## Computed values for crystals of space group R-3m: transverse speed of sound, Poisson's ratio and elastic constant C13

Here we turn to 9 crystals of space group R-3m, whose transverse speed of sound, Poisson's ratio and elastic constant C13 were calculated with PET-OMat-S. All calculations were made in UPET, and the table below sets out the results.

| crystal | transverse speed of sound (km/s) | Poisson's ratio | C13 (GPa) |
|---|---|---|---|
| LaY | 1.95 | 0.22 | 11.54 |
| Zr2Hf2CN3 | 3.78 | 0.24 | 147.00 |
| Co2NiIr | 3.02 | 0.26 | 94.73 |
| LaTlSe2 | 1.70 | 0.27 | 23.71 |
| MnFe3 | 3.15 | 0.29 | 98.19 |
| KLi6Sc | 2.14 | 0.31 | 6.88 |
| Sc4C3 | 3.57 | 0.35 | 85.40 |
| Li3PdRu3O8 | 2.00 | 0.39 | 63.77 |
| LaPd2Si | 1.61 | 0.40 | 69.93 |

A higher transverse speed of sound mostly goes together with a higher elastic constant C13 in this table, although some crystals depart from this. Exceptions exist, and KLi6Sc and LaPd2Si provide one. Although KLi6Sc has the higher transverse speed of sound of the two, 2.14 km/s against 1.61 km/s, its elastic constant C13 of 6.88 GPa is lower than that of LaPd2Si, 69.93 GPa. The elastic constant C13 spans a range from 6.88 GPa for KLi6Sc up to 147.00 GPa for Zr2Hf2CN3.